The elastic constant C44, formation energy, minimum direct gap and density shown for the following 19 crystals that contain cadmium were obtained by calculation, with PBEsol as the method and GPAW 26.7.0 as the code.

```
crystal	structure	C44 (GPa)	formation energy (eV/atom)	minimum direct gap (eV)	density (g/cm³)
ZrCdN2	R-3m	24.77	-0.816	2.21	7.7
AlCd2AuTe4	I-42m	22.79	-0.309	0.43	6.3
CdSe2	Pa-3	21.84	-0.321	0.75	6.3
Cd2HgSeS2	P3m1	13.85	-0.471	0.15	6.0
ZnCd3Te4	P-43m	22.60	-0.380	0.78	5.9
ZnCd2Te3	P3m1	14.65	-0.371	0.69	5.9
Cd5Te4Se	R3m	12.71	-0.407	0.37	5.9
Zn2CdTe2Se	I-4m2	27.01	-0.447	0.79	5.8
MgCdHgSe3	P3m1	12.73	-0.664	0.26	5.7
MgCd2AsP	P3m1	22.45	-0.224	0.17	5.7
Na2CdSnTe4	I-42m	9.27	-0.494	0.36	5.5
Zn3CdSe4	P-43m	33.57	-0.631	0.99	5.5
BeCd2Se3	I-4m2	26.83	-0.581	1.04	5.4
AlGaCdTe4	I-4	25.41	-0.365	1.48	5.4
CsCdP	P4/nmm	13.08	-0.369	0.42	5.3
CdSe3C	R-3c	12.11	0.269	0.59	5.3
Zn3CdSe3S	R3m	22.07	-0.660	1.10	5.2
Be3CdSe3S	R3m	32.74	-0.720	2.53	4.5
K4CdBi2	R-3m	2.63	-0.349	0.49	3.6
```

The highest elastic constant C44 in the table belongs to Zn3CdSe4, at 33.57 GPa, and the lowest to K4CdBi2, at 2.63 GPa. Crystals with a larger minimum direct gap tend to have a higher elastic constant C44 as well. For CdSe3C and MgCd2AsP, the relation is reversed. The minimum direct gap of CdSe3C is larger (0.59 eV against 0.17 eV), but its elastic constant C44 is lower (12.11 GPa against 22.45 GPa).